The table below lists the mean nearest-neighbour distance, formation energy, density and minimum optical phonon frequency of 13 crystals that contain calcium, as I calculated them with SevenNet-l3i5 in SevenNet 0.13.0.

| crystal | structure | mean nearest-neighbour distance (Å) | formation energy (eV/atom) | density (g/cm³) | min. optical phonon at Γ (cm⁻¹) |
|---|---|---|---|---|---|
| CaSiB12 | P4/mmm | 1.858 | 0.021 | 2.32 | -265 |
| CaScAl4 | Pmma | 2.880 | -0.391 | 2.70 | 115 |
| CaF2 | fluorite | 2.387 | -3.971 | 3.10 | 216 |
| SrCa3O4 | R-3m | 2.455 | -2.882 | 3.76 | 96 |
| Sr2CaF6 | Immm | 2.440 | -3.972 | 3.84 | 108 |
| Ca2ZrTiO6 | P4/mcc | 2.093 | -3.128 | 4.16 | -230 |
| CaAsO3 | Fm-3m | 2.058 | -1.806 | 4.52 | -222 |
| Ca2NbSnO6 | Pmm2 | 2.107 | -2.369 | 4.65 | -50 |
| SrCaMg4Bi4 | P2/m | 3.039 | -0.538 | 5.53 | 35 |
| BaCaGaRuO6 | F-43m | 2.151 | -1.907 | 5.85 | -173 |
| CaLaSn2O6 | R32 | 2.191 | -2.250 | 6.00 | -119 |
| Sr2CaHf3O9 | P4/mmm | 2.230 | -3.328 | 7.04 | -127 |
| SrCaTa2O6 | Imm2 | 2.131 | -2.840 | 7.49 | 39 |

The density of SrCaTa2O6, 7.49 g/cm³, is the highest in the table, and that of CaSiB12, 2.32 g/cm³, is the lowest. I see no clear relation between the density and the minimum optical phonon frequency in this table. A mean density of 5.43 g/cm³ is found for the 8 crystals that contain oxygen, against 3.50 g/cm³ for the remaining ones.

A negative value among the phonon frequencies below marks an imaginary frequency, and a structure with such a mode is not stable in this form. These results say nothing about whether each crystal can be made. Some of the crystals have so far been described only on paper.